## Table of density, Debye temperature, volume per atom and shear modulus for crystals that contain cadmium

For 8 crystals that contain cadmium, the density, Debye temperature, volume per atom and shear modulus were calculated with MACE-MPA-0, using MACE 0.3.16, and are summarised in the table.

```json
[
  {"crystal": "Cd2SeS", "structure": "P4/mmm", "density (g/cm³)": 6.25, "elastic Debye temperature (K)": 255.09, "volume per atom (Å³)": 22.30, "shear modulus (GPa)": 29},
  {"crystal": "BeCdSeS", "structure": "P3m1", "density (g/cm³)": 4.50, "elastic Debye temperature (K)": 270.66, "volume per atom (Å³)": 21.47, "shear modulus (GPa)": 23},
  {"crystal": "Cd2TeSe", "structure": "R3m", "density (g/cm³)": 5.36, "elastic Debye temperature (K)": 161.21, "volume per atom (Å³)": 33.40, "shear modulus (GPa)": 13},
  {"crystal": "Al4CdCuO8", "structure": "F-43m", "density (g/cm³)": 4.73, "elastic Debye temperature (K)": 579.03, "volume per atom (Å³)": 10.33, "shear modulus (GPa)": 68},
  {"crystal": "ZnAl2In2CdO8", "structure": "Imm2", "density (g/cm³)": 5.80, "elastic Debye temperature (K)": 474.00, "volume per atom (Å³)": 12.04, "shear modulus (GPa)": 62},
  {"crystal": "MgZn4CdO6", "structure": "Cmmm", "density (g/cm³)": 6.35, "elastic Debye temperature (K)": 464.99, "volume per atom (Å³)": 10.76, "shear modulus (GPa)": 60},
  {"crystal": "Mg2Cd2SeS3", "structure": "Amm2", "density (g/cm³)": 3.63, "elastic Debye temperature (K)": 233.77, "volume per atom (Å³)": 25.65, "shear modulus (GPa)": 15},
  {"crystal": "CdHg2Se3", "structure": "P3m1", "density (g/cm³)": 6.73, "elastic Debye temperature (K)": 147.85, "volume per atom (Å³)": 30.86, "shear modulus (GPa)": 13}
]
```

A higher shear modulus mostly goes with a higher Debye temperature. An exception is seen for Cd2SeS and BeCdSeS: Cd2SeS has the higher shear modulus of the two (29 GPa against 23 GPa), yet its Debye temperature is lower (255.09 K against 270.66 K).

Of the crystals listed, Al4CdCuO8 has the highest Debye temperature, at 579.03 K, and CdHg2Se3 the lowest, at 147.85 K. Averaged over the 5 crystals that contain selenium, the Debye temperature is 213.72 K. For the remaining crystals the average is 506.01 K.